This section reports the densities of states near the Fermi level of 12 crystals of two elements. The values were calculated with VASP 6.6.1, using rev-vdW-DF2. The column of mean atomic mass is given for reference and follows from the formula alone.

| crystal | DOS within 0.2 eV of the Fermi level (states/eV per atom) | mean atomic mass (u) |
|---|---|---|
| SiC (NiAs type) | 0.12 | 20.0 |
| LaB6 (Pm-3m) | 0.14 | 29.1 |
| GeH4 (Pmma) | 0.15 | 15.3 |
| SiC (R3m) | 0.21 | 20.0 |
| TaO2 (I4_1/amd) | 0.23 | 71.0 |
| Ta2C (CdI2 type) | 0.25 | 124.6 |
| GeTe (Cmcm) | 0.26 | 100.1 |
| GeC (NiAs type) | 0.28 | 42.3 |
| HgF (wurtzite) | 0.30 | 109.8 |
| PbSe (CsCl type) | 0.40 | 143.1 |
| HgSe (Cmcm) | 0.49 | 139.8 |
| W3Mo (P2/m) | 0.50 | 161.9 |

- Of the crystals listed, W3Mo has the highest density of states near the Fermi level, 0.50 states/eV per atom, and SiC (NiAs type) has the lowest density of states near the Fermi level, 0.12 states/eV per atom.
- In general, the mean atomic mass is higher where the density of states near the Fermi level is higher.
- This does not hold for GeC compared with Ta2C. With a higher density of states near the Fermi level, 0.28 states/eV per atom versus 0.25 states/eV per atom, GeC nonetheless has a lower mean atomic mass, 42.3 u versus 124.6 u.